**Table of band gaps for crystals of space group Fm-3m**

The following table holds calculated values. It gives the band gaps for 6 crystals of space group Fm-3m. The calculations used PBE+SOC in GPAW 26.7.0. The crystal structures had been relaxed beforehand with a different method, PBEsol. Mean atomic mass comes directly from the formula. The calculations do not produce it.

| crystal | band gap (eV) | mean atomic mass (u) |
|---|---|---|
| Cs2PtI6 | 0.3 | 135.8 |
| Cs2TeI6 | 0.9 | 128.3 |
| Cs2SnI6 | 0.0 | 127.3 |
| Rb2PtI6 | 0.2 | 125.3 |
| Cs2GeI6 | 0.0 | 122.2 |
| Rb2SbBr6 | 0.0 | 85.8 |

The table shows a tendency. The mean atomic mass mostly grows with the band gap. Compare Cs2TeI6 with Cs2PtI6. The band gap is larger for Cs2TeI6 (0.9 eV against 0.3 eV). The mean atomic mass is lower for Cs2TeI6 (128.3 u against 135.8 u). This runs against the tendency.